The following table lists 16 crystals of space group P4/nmm together with their elastic constant C44 and shear modulus, values that were obtained from PBEsol calculations carried out in VASP 6.6.1.

| crystal | C44 (GPa) | shear modulus (GPa) |
|---|---|---|
| KNaTe | 9 | 9.8 |
| BaMgGa | 14 | 15.7 |
| NaCuSe | 22 | 22.6 |
| NaCuS | 29 | 28.9 |
| SrHF | 29 | 30.2 |
| CaMgSi | 37 | 36.9 |
| MoO3 | 46 | 76.7 |
| ZrTiGe | 53 | 41.2 |
| LaVBN | 63 | 67.6 |
| ZrSeO | 97 | 86.1 |
| Cr4AlGa | 98 | 106.7 |
| WSiAs | 99 | 84.8 |
| NbSiBi | 102 | 88.5 |
| HfNbN | 107 | 113.8 |
| TaNi | 110 | 86.5 |
| TaMoN | 148 | 183.5 |

The highest shear modulus in the table is found for TaMoN, namely 183.5 GPa, and the lowest for KNaTe, namely 9.8 GPa. On the whole, crystals with a higher elastic constant C44 also tend to have a higher shear modulus, although the tendency is not without exceptions. The comparison between TaNi and Cr4AlGa does not fit this picture. The elastic constant C44 of TaNi is 110 GPa, higher than the 98 GPa of Cr4AlGa, but the shear modulus of TaNi is lower, at 86.5 GPa compared with 106.7 GPa. Averaging the shear modulus separately gives 121.6 GPa for the 3 crystals that contain nitrogen and 55.0 GPa for the rest of the table.